We calculate the densities of states near the Fermi level of 6 crystals of space group P3m1 that contain sulfur. We use SCAN and run the calculations in GPAW 26.7.0. The table below shows the results. The geometries are those relaxed with PBE+D3(BJ), not with the method used for the values. The column of mean atomic mass needs no calculation. The formula determines it.

```
crystal    DOS within 0.2 eV of the Fermi level (states/eV per atom)  mean atomic mass (u)
VSeS                                                           0.734                 53.99
Re2SeS3                                                        0.703                 91.26
TaMoSe2S2                                                      0.413                 83.16
NbMoSe2S2                                                      0.451                 68.49
ReMoSe2S2                                                      0.442                 84.04
ReSnSeS3                                                       0.403                 80.01
```

The density of states near the Fermi level neither rises nor falls in any clear way with the mean atomic mass here. VSeS has the highest density of states near the Fermi level in the table, at 0.734 states/eV per atom. ReSnSeS3 has the lowest, at 0.403 states/eV per atom.